**A comparison of band gap, mean nearest-neighbour distance and electron affinity among films with (110) faces that contain tellurium**

The table below lists the band gap, mean nearest-neighbour distance and electron affinity of 16 films with (110) faces that contain tellurium, calculated with PBEsol in Quantum ESPRESSO 7.5.

| crystal | crystal structure | film | band gap (eV) | mean nearest-neighbour distance (Å) | electron affinity (eV) |
|---|---|---|---|---|---|
| SrTe(110) | rock salt | 9.4 Å | 1.61 | 3.20 | 2.65 |
| BaCaTe2(110) | – | 10 Å, Ca at the surface | 1.50 | 3.18 | 3.15 |
| BaCdTe2(110) | – | 10 Å, Cd at the surface | 0.40 | 3.06 | 5.31 |
| PbTe(110) | rock salt | 9.1 Å | 0.81 | 3.04 | 3.93 |
| CaTe(110) | rock salt | 4.5 Å | 2.24 | 2.99 | 2.58 |
| SnPbTe2(110) | P4/mmm | 6.4 Å | 0.74 | 2.94 | 3.43 |
| HgTe(110) | zinc blende | 11.5 Å | 0.36 | 2.78 | 4.45 |
| CdTe(110) | zinc blende | 9.1 Å | 1.41 | 2.77 | 3.87 |
| HgCdTe2(110) | Pmc2_1 | 4.0 Å | 1.30 | 2.76 | 3.88 |
| Sb4Te3Se3(110) | P-1 | 14.0 Å | 0.33 | 2.76 | 4.54 |
| Pb5TeS4(110) | I4/m | 6.7 Å | 0.78 | 2.74 | 3.47 |
| Hg2TeSe(110) | – | 9 Å, Te at the surface | 0.42 | 2.63 | 4.36 |
| ZnTe(110) | zinc blende | 6.4 Å | 1.42 | 2.59 | 3.77 |
| InCuTe2(110) | I-42d | 8.7 Å | 0.76 | 2.58 | 3.97 |
| GaAgTe2(110) | I-42d | 4.5 Å | 1.82 | 2.58 | 3.78 |
| BeTe(110) | zinc blende | 5.9 Å | 1.04 | 2.38 | 4.40 |

There is a general trend for the band gap to fall as the electron affinity rises, although it does not hold for every crystal. HgCdTe2(110) goes against the trend when set beside SnPbTe2(110). Its electron affinity is larger, 3.88 eV against 3.43 eV, while its band gap is larger, 1.30 eV against 0.74 eV. CaTe(110) has the largest band gap in the set, at 2.24 eV, while the smallest band gap belongs to Sb4Te3Se3(110), at 0.33 eV.